## Table of mean nearest-neighbour distance and ionisation energy for films that contain selenium

I calculated the mean nearest-neighbour distance and ionisation energy of 6 films that contain selenium with PBEsol+D3, using SIESTA 5.4.2, and the values are collected in the table below.

```
crystal          crystal structure                    film  mean nearest-neighbour distance (Å)  ionisation energy (eV)
Hg5TeSe4(100)                I-4m2                   8.8 Å                               2.6308                     5.3
Li2Se(111)            antifluorite                  17.2 Å                               2.5368                     4.4
MgZnSe2(11-20)                 R3m                   8.2 Å                               2.4510                     6.0
GaCuSe2(110)                 I-42d                   4.0 Å                               2.3700                     5.5
Zn2TeSe(10-10)                   –  7 Å, Se at the surface                               2.4588                     5.8
Zn3Te2Se(11-20)               P3m1                   6.4 Å                               2.5225                     5.4
```

I see a general trend: a higher ionisation energy usually comes with a smaller mean nearest-neighbour distance. Compare Hg5TeSe4(100) with Li2Se(111). The ionisation energy of Hg5TeSe4(100) is 5.3 eV, that of Li2Se(111) 4.4 eV, but the mean nearest-neighbour distance of Hg5TeSe4(100), 2.6308 Å, is larger than that of Li2Se(111), 2.5368 Å.